# Computed minimum direct gaps for crystals that contain silicon

For 14 crystals that contain silicon, the minimum direct gaps were calculated in VASP with r2SCAN, and the table collects the results. The structures had been relaxed beforehand with LDA. Unlike the other columns, the mean atomic mass was fixed by the formula alone.

| crystal | mean atomic mass (u) | minimum direct gap (eV) |
|---|---|---|
| SiO2 (C222_1) | 20 | 6.34 |
| SiGeO4 (Cmmm) | 27 | 4.16 |
| Zn2SiGeN4 (P2_1) | 36 | 3.31 |
| ZrSiO4 (Pmmn) | 31 | 3.23 |
| SiGeO4 (P-42_1m) | 27 | 4.07 |
| Si5Sn3 (R3m) | 62 | 0.20 |
| MgSiAs2 (Pna2_1) | 51 | 1.98 |
| SiO2 (P4_32_12) | 20 | 6.37 |
| Si7PbC8 (P3m1) | 31 | 1.20 |
| MgSiP2 (Pna2_1) | 29 | 2.23 |
| SiGe4 (C2/m) | 64 | 1.09 |
| Zn4Si3GeN8 (P-4) | 33 | 3.59 |
| ZrSi5N8 (I-4) | 25 | 3.97 |
| MgSiN2 (Pna2_1) | 20 | 5.36 |

As a tendency, crystals with a higher mean atomic mass showed a smaller minimum direct gap. Zn4Si3GeN8 and MgSiP2 went against this. Zn4Si3GeN8 had the higher mean atomic mass, 33 u against 29 u, but its minimum direct gap, 3.59 eV, was larger than the 2.23 eV of MgSiP2. Taken as a group, the 5 crystals that contain oxygen averaged 4.83 eV in minimum direct gap, the remaining ones 2.55 eV.